Crystals of space group R-3c: lattice parameter c and density

For 12 crystals of space group R-3c, the lattice parameter c and density given here were computed with WC, using GPAW.

| crystal | c (Å) | density (g/cm³) |
|---|---|---|
| LuGaO3 | 12.83 | 8.879 |
| ScGaO3 | 12.88 | 5.153 |
| YGaO3 | 12.90 | 6.175 |
| TeO3 | 13.07 | 6.303 |
| AlBO3 | 13.77 | 3.566 |
| GaBO3 | 14.26 | 4.881 |
| In2O3 | 14.52 | 7.250 |
| ZnCO3 | 14.86 | 4.483 |
| MgCO3 | 14.92 | 3.006 |
| ScBO3 | 15.21 | 3.469 |
| InBO3 | 15.44 | 5.505 |
| CaCO3 | 16.90 | 2.728 |

Crystals with a higher density tend to have a smaller lattice parameter c, though the trend is not strict. Among the crystals that break the pattern are In2O3 and ScGaO3, where a higher density for In2O3 (7.250 g/cm³ against 5.153 g/cm³) goes with a larger lattice parameter c (14.52 Å against 12.88 Å). InBO3 and AlBO3 likewise run against the tendency, since InBO3 combines the higher density of the two, 5.505 g/cm³ versus 3.566 g/cm³, with a lattice parameter c of 15.44 Å that is larger than the 13.77 Å found for AlBO3.